Computed density and volume per atom of crystals of space group P-3m1 that contain oxygen

For 9 crystals of space group P-3m1 that contain oxygen, the density and volume per atom were computed at the CHGNet 0.3.0 level with the chgnet package. The values are given in the table. The column for mean atomic mass followed from the composition alone and did not depend on the calculations.

| crystal | density (g/cm³) | mean atomic mass (u) | volume per atom (Å³) |
|---|---|---|---|
| YScAl2O6 | 4.2 | 28.38 | 11.332 |
| Mg2ZnO3 | 4.6 | 27.00 | 9.813 |
| Sr2MnSnO6 | 5.1 | 44.49 | 14.614 |
| Ba2CoCuO6 | 5.8 | 49.31 | 14.015 |
| Ga3InCu4O8 | 6.1 | 44.14 | 12.082 |
| La2SeO2 | 6.1 | 77.76 | 21.171 |
| Ni2CuO3 | 6.7 | 38.15 | 9.520 |
| Gd2SeO2 | 7.6 | 85.09 | 18.480 |
| ZnCd5O6 | 7.7 | 60.29 | 13.028 |

The extremes of the volume per atom were 21.171 Å³ for La2SeO2 and 9.520 Å³ for Ni2CuO3. Crystals with a higher mean atomic mass mostly showed a larger volume per atom as well. The tendency did not hold for ZnCd5O6 compared with Sr2MnSnO6: with a higher mean atomic mass (60.29 u against 44.49 u), ZnCd5O6 had a smaller volume per atom, 13.028 Å³ against 14.614 Å³.